The following values of maximum atomic spin moment and work function were computed for 8 films that contain sulfur. All calculations were performed with PBE in GPAW.

| crystal | crystal structure | film | max. spin moment of an atom (μB) | work function (eV) |
|---|---|---|---|---|
| Mn3Zn3Te4S2(10-10) | – | 11 Å, S at the surface | 4.03 | 5.2 |
| LiMnS2(11-20) | R-3m | 3.5 Å | 3.51 | 4.8 |
| Cr3Ge3Te4S2(10-10) | – | 11 Å, S at the surface | 3.44 | 4.6 |
| Cr3S4(001) | C2/m | 16.2 Å | 2.95 | 5.2 |
| KTiS2(11-20) | R-3m | 7.3 Å | 0.84 | 2.9 |
| Ti5Se2S3(11-20) | – | 8 Å, Se at the surface | 0.78 | 3.8 |
| KNi2S2(101) | I4/mmm | 11.0 Å | 0.60 | 4.2 |
| Ti3SeS2(10-10) | – | 8 Å, Se at the surface | 0.49 | 4.0 |

- As a rule, though not without exceptions, the work function is larger for those crystals whose maximum atomic spin moment is larger.
- Exceptions do occur. For KTiS2(11-20), a maximum atomic spin moment of 0.84 μB is found together with a work function of 2.9 eV, and for KNi2S2(101), a maximum atomic spin moment of 0.60 μB together with a work function of 4.2 eV. Thus KTiS2(11-20) has the larger maximum atomic spin moment, but its work function is smaller.
- The maximum atomic spin moment ranges from 0.49 μB for Ti3SeS2(10-10) to 4.03 μB for Mn3Zn3Te4S2(10-10).